### Net spin moment per atom and density of states near the Fermi level results for crystals of space group P3m1

This record gives calculated net spin moment per atom and density of states near the Fermi level for 12 crystals of space group P3m1. The calculations were run in VASP 6.6.1 with r2SCAN. The structures were not relaxed in these runs. They had been relaxed earlier with PBE+D3(BJ).

```
crystal	net moment per atom (μB)	DOS within 0.2 eV of the Fermi level (states/eV per atom)
Ti2VSe2S4	0.1	0.27
ZrVSe2S2	0.2	0.31
NbReSe3S	0.0	0.52
VReTeSe3	0.3	0.47
VWSe3S	0.2	0.08
ReWTeSe3	0.2	0.34
TaReTeSe3	0.2	0.46
HfVPtSe6	0.1	0.29
V2SeS3	0.3	0.17
Re2TeSe3	0.1	0.63
VSn2Se3S3	0.1	0.25
ReMo2SeS5	0.1	0.27
```

The upper end of the density of states near the Fermi level range was 0.63 states/eV per atom, for Re2TeSe3. The lower end was 0.08 states/eV per atom, for VWSe3S. No clear relation between the density of states near the Fermi level and the net spin moment per atom was found in this table. Of the entries, 6 contain rhenium. Their mean density of states near the Fermi level was 0.45 states/eV per atom, against 0.23 states/eV per atom for the others.